Each of the 13 crystals that contain fluorine in this table comes with its band gap and effective hole mass, as calculated with PBEsol in VASP 6.6.1.

| crystal | structure | band gap (eV) | hole mass (mₑ) |
|---|---|---|---|
| Cs2InBiF6 | Fm-3m | 1.852 | 0.31 |
| Hg3PbF8 | Pm-3m | 1.639 | 2.48 |
| Cs2AgBiF6 | Fm-3m | 2.522 | 0.79 |
| Cs2MnH3F3 | Fmm2 | 1.505 | 2.63 |
| Li5Cl2F3 | R-3m | 4.588 | 0.85 |
| Ga4N3F3 | C2 | 1.286 | 1.20 |
| LiPF4 | P-43m | 3.281 | 5.39 |
| La2In2N3F3 | Pm | 1.389 | 2.60 |
| BaCdPF | P4/nmm | 1.047 | 0.44 |
| Ba2Cl3F | Pn-3m | 5.499 | 1.25 |
| Cs2BrF | Heusler | 4.764 | 2.07 |
| CaHF | half-Heusler | 4.532 | 2.12 |
| Cs4SnPb3F12 | Im-3m | 2.117 | 0.30 |

LiPF4 has the largest effective hole mass in the table, at 5.39 mₑ, and Cs4SnPb3F12 the smallest, at 0.30 mₑ. Whatever the effective hole mass, the band gap seems to go its own way in this table. Not all of these crystals are necessarily real. Calculations of this kind do not show which ones can be made, and a few exist only on paper.